# Results for crystals of space group C2 that contain antimony: formation energy and band gap

This table covers 10 crystals of space group C2 that contain antimony. Their formation energy and band gap come from PBE calculations run in GPAW 26.7.0. Of the quantities shown, the mean atomic mass is the one set by the formula alone.

```json
[
  {"crystal": "MnZnSb2O7", "mean atomic mass (u)": 43, "formation energy (eV/atom)": -1.277, "band gap (eV)": 0.00},
  {"crystal": "Al5Sb2P3", "mean atomic mass (u)": 47, "formation energy (eV/atom)": -0.414, "band gap (eV)": 1.26},
  {"crystal": "Al6Sb2AsP3", "mean atomic mass (u)": 48, "formation energy (eV/atom)": -0.403, "band gap (eV)": 0.83},
  {"crystal": "Al5Sb2As2P", "mean atomic mass (u)": 56, "formation energy (eV/atom)": -0.368, "band gap (eV)": 1.27},
  {"crystal": "Al5Sb2As3", "mean atomic mass (u)": 60, "formation energy (eV/atom)": -0.345, "band gap (eV)": 1.32},
  {"crystal": "In6SbAsP4", "mean atomic mass (u)": 84, "formation energy (eV/atom)": -0.214, "band gap (eV)": 0.00},
  {"crystal": "Al2In6Sb5As3", "mean atomic mass (u)": 99, "formation energy (eV/atom)": -0.186, "band gap (eV)": 0.00},
  {"crystal": "Al3GaBi2Sb2", "mean atomic mass (u)": 102, "formation energy (eV/atom)": -0.066, "band gap (eV)": 0.00},
  {"crystal": "AlGa3Bi2Sb2", "mean atomic mass (u)": 112, "formation energy (eV/atom)": -0.081, "band gap (eV)": 0.00},
  {"crystal": "BiSbTe3", "mean atomic mass (u)": 143, "formation energy (eV/atom)": -0.068, "band gap (eV)": 0.35}
]
```

The mean atomic mass and the formation energy mostly rise together across the table. Compare AlGa3Bi2Sb2 with Al3GaBi2Sb2: the mean atomic mass is 112 u against 102 u, while the formation energy is -0.081 eV/atom against -0.066 eV/atom, so AlGa3Bi2Sb2 has the lower formation energy despite the higher mean atomic mass. At -0.066 eV/atom, the formation energy of Al3GaBi2Sb2 is the highest in the set, and at -1.277 eV/atom, that of MnZnSb2O7 is the lowest.